r2SCAN calculations in the unnamed code gave the Fermi velocity and basal-plane Drude plasma energy listed here for 12 crystals that contain silver.

\begin{tabular}{lrrr}
\hline
crystal & structure & mean Fermi velocity (×10⁵ m/s) & basal-plane Drude plasma energy (eV) \\
\hline
AgRh & P3m1 & 3.522 & 6.167 \\
Ag3Ir & P-6m2 & 5.137 & 7.793 \\
CuAg2 & I4/mmm & 10.944 & 8.829 \\
Al2CuAg & P3m1 & 8.719 & 6.838 \\
AlCu2Ag & P-6m2 & 9.540 & 8.474 \\
La2CuAg & P4/mmm & 4.211 & 4.841 \\
Ag2Pt & CdI2 type & 9.368 & 7.728 \\
AgRhIr2 & P3m1 & 4.672 & 7.805 \\
Cu2AgPt & P4mm & 8.661 & 7.045 \\
Ti2AlAg & P3m1 & 2.867 & 3.191 \\
AgRh2Ru & P3m1 & 3.072 & 6.483 \\
Ag2RhIr & P3m1 & 4.105 & 6.265 \\
\hline
\end{tabular}

In most pairs of crystals, the one with the higher Fermi velocity also had the higher basal-plane Drude plasma energy. Al2CuAg and AgRhIr2 did not fit the tendency. Al2CuAg had the higher Fermi velocity, 8.719 ×10⁵ m/s against 4.672 ×10⁵ m/s, and still the lower basal-plane Drude plasma energy, 6.838 eV against 7.805 eV. In Fermi velocity, the table spanned 2.867 ×10⁵ m/s (Ti2AlAg) to 10.944 ×10⁵ m/s (CuAg2). The 5 crystals that contain copper had a mean Fermi velocity of 8.415 ×10⁵ m/s, the others one of 4.678 ×10⁵ m/s.